This table holds 10 indium vacancies in crystals that contain phosphorus. For each one it gives the maximum shift of a host atom and outward shift of the neighbours, as calculated with PBE in VASP.

```
crystal,crystal structure,defect,max. shift of a host atom (Å),mean outward shift of neighbours (Å)
Al3In3P2N4,P3m1,"In vacancy (site 2 of 3), cell of 35 atoms",0.6,-0.41
GaIn4AsP4,R3m,"In vacancy (site 1 of 4), cell of 29 atoms",0.4,-0.28
In3AsP2,Imm2,"In vacancy (next to 2 As and 2 P), cell of 29 atoms",0.4,-0.25
Ga2In3As2P3,R3m,"In vacancy (next to 4 P), cell of 29 atoms",0.3,-0.22
AlIn4As4P,R3m,"In vacancy (site 3 of 4), cell of 29 atoms",0.4,-0.20
AlInP2,P3m1,"In vacancy (site 1 of 2), cell of 31 atoms",0.3,-0.18
Al3In3Sb4P2,P3m1,"In vacancy (next to 3 P and 1 Sb), cell of 35 atoms",0.4,-0.17
Al2GaInP4,P-42m,"In vacancy, cell of 31 atoms",0.2,-0.15
InP,zinc blende,"In vacancy, cell of 31 atoms",0.1,-0.14
In4AsP2N,R3m,"In vacancy (next to 1 N), cell of 31 atoms",0.3,0.23
```

In most cases, a crystal with a larger outward shift of the neighbours has a smaller maximum shift of a host atom. This is a tendency, not a law. The In vacancy in Ga2In3As2P3 and the In vacancy in Al3In3Sb4P2 are a counterexample. With −0.17 Å against −0.22 Å, the In vacancy in Al3In3Sb4P2 has the larger outward shift of the neighbours. But its maximum shift of a host atom is larger: 0.4 Å, against 0.3 Å for the In vacancy in Ga2In3As2P3.